## Calculated net spin moment per atom and density for crystals that contain gadolinium

This brief covers 8 crystals that contain gadolinium. Their net spin moment per atom and density were calculated with PBE, run in the unnamed plane-wave code.

| crystal | net moment per atom (μB) | density (g/cm³) |
|---|---|---|
| GdYV2O8 (I-4m2) | 0.583 | 4.763 |
| GdAl7Au3 (R-3c) | 0.635 | 7.727 |
| KGdIr2Se6 (P4/mmm) | 0.683 | 7.326 |
| GdSc2InO6 (P-3m1) | 0.700 | 6.119 |
| GdScO3 (P-3m1) | 1.400 | 6.487 |
| LaGd3Pt4Bi4 (P-43m) | 1.749 | 11.559 |
| GdPtBi (half-Heusler) | 2.331 | 11.899 |
| Gd2O3 (P-3m1) | 2.800 | 8.329 |

GdPtBi has the highest density (11.899 g/cm³), while GdYV2O8 has the lowest density (4.763 g/cm³). On the whole, the net spin moment per atom rises with the density.

GdAl7Au3 and GdSc2InO6 run against this: GdAl7Au3 has the higher density (7.727 g/cm³ against 6.119 g/cm³), yet its net spin moment per atom is smaller, 0.635 μB against 0.700 μB. The mean density is 6.425 g/cm³ over the 4 crystals that contain oxygen and 9.628 g/cm³ over the remainder.

PBE usually gives volumes slightly larger than measured, and so densities slightly too low.